# Calculated density and mean nearest-neighbour distance for crystals of space group R-3m

The following table gives density and mean nearest-neighbour distance for 21 crystals of space group R-3m, as calculated by UPET at the PET-OMat-S level. Unlike the other columns, mean atomic mass does not come from the calculations but from the formula.

```
crystal     mean atomic mass (u)  density (g/cm³)  mean nearest-neighbour distance (Å)
InPb                      161.01              8.9                                3.453
RbCd4As3                   94.98              5.5                                2.835
NiCuTe2                    94.36              8.0                                2.664
MnCoO2                     36.47              5.7                                2.186
Li3Ga2                     32.05              3.5                                2.654
PdIr                      149.32             16.7                                2.715
NaYS2                      44.00              3.2                                2.799
MnFeCo3Pt3                109.10             13.6                                2.648
KN3                        20.28              1.6                                1.613
Mn2GaAg4Pb                102.28              9.3                                2.759
HfTiGe2                    92.90              8.2                                2.634
VMoC2                      42.73              7.3                                2.117
NaTlO2                     64.84              7.6                                2.378
CaFe4O8                    30.11              4.1                                1.945
CoRuMo4                    90.63              9.2                                2.490
BeSnSe2                    71.42              5.7                                2.650
YTlSe2                    112.81              6.3                                3.003
Co3Ni3Cu2                  60.00              8.9                                2.422
Si5SnN8                    26.51              4.8                                1.853
MnFeCo3Ni3                 57.96              8.7                                2.497
Pt4GeS5                   101.33             10.2                                2.530
```

Among the crystals listed, mean nearest-neighbour distance is largest for InPb and smallest for KN3, with 3.453 Å and 1.613 Å respectively. In most cases, the higher the mean atomic mass, the larger the mean nearest-neighbour distance. Pt4GeS5 departs from the tendency relative to NaYS2: mean atomic mass 101.33 u against 44.00 u, mean nearest-neighbour distance 2.530 Å against 2.799 Å. Its mean nearest-neighbour distance is thus smaller although its mean atomic mass is higher.

Whether each crystal can be synthesised is not determined by calculations of this kind, and some of them are hypothetical.